Point defects in crystals that contain tantalum: density of states near the Fermi level and defect formation energy

The table lists the density of states near the Fermi level and defect formation energy of 18 point defects in crystals that contain tantalum. All values were calculated with r2SCAN in GPAW.

| crystal | crystal structure | defect | DOS within 0.4 eV of the Fermi level (states/eV per atom) | defect formation energy (eV) |
|---|---|---|---|---|
| TaVN | P4/nmm | N interstitial, cell of 25 atoms | 0.40 | -0.9 |
| Ta3NbSiC3 | Immm | C vacancy (next to 2 Nb and 4 Ta), cell of 31 atoms | 0.43 | 0.6 |
| TaWSi4 | Cmmm | Si vacancy (next to 5 Si, 3 Ta and 2 W), cell of 35 atoms | 0.32 | 3.0 |
| TaNbC | P3m1 | Ta vacancy, cell of 26 atoms | 0.42 | 5.1 |
| TaNb2CN2 | P3m1 | Ta vacancy, cell of 23 atoms | 0.31 | 4.1 |
| Ta2WMoP4 | Cm | Mo-on-Ta antisite (site 1 of 2), cell of 24 atoms | 0.43 | 0.7 |
| Ti2TaNbC4 | R3m | Ta-on-Nb antisite, cell of 32 atoms | 0.28 | -0.1 |
| TiTaPb2O6 | P4/mmm | Ti interstitial, cell of 31 atoms | 0.33 | 2.6 |
| HfTaSi2 | P4/mmm | Hf-on-Ta antisite, cell of 32 atoms | 0.45 | -1.2 |
| Hf2TaNbN4 | P3m1 | Ta-on-Nb antisite, cell of 32 atoms | 0.23 | 0.1 |
| TaW2C3 | P-6m2 | W vacancy, cell of 23 atoms | 0.35 | 6.1 |
| TaMoN2 | P-3m1 | Mo vacancy, cell of 35 atoms | 0.32 | 0.7 |
| TaMoCN | P3m1 | N interstitial, cell of 33 atoms | 0.30 | 3.8 |
| Ta3NbC4 | P-6m2 | Nb vacancy, cell of 31 atoms | 0.29 | 4.2 |
| Ta2C | CdI2 type | B interstitial, cell of 28 atoms | 0.26 | 0.0 |
| TaNb2AlW4 | P4/mmm | W-on-Al antisite, cell of 32 atoms | 0.76 | -1.0 |
| TaGe2 | P6_222 | Ge vacancy, cell of 26 atoms | 0.31 | 1.2 |
| Ta3WN4 | P-6m2 | Ta-on-W antisite, cell of 32 atoms | 0.21 | -2.8 |

The density of states near the Fermi level and the defect formation energy show no clear relation in this table. Of all crystals in the table, the W vacancy in TaW2C3 has the highest defect formation energy, at 6.1 eV. The lowest defect formation energy belongs to the Ta-on-W antisite in Ta3WN4, at -2.8 eV. Among the crystals that contain carbon, 8 in all, the mean defect formation energy is 3.0 eV. Among the remaining ones it is 0.2 eV.

The defects are neutral. Their energies are for atoms exchanged with the pure elements.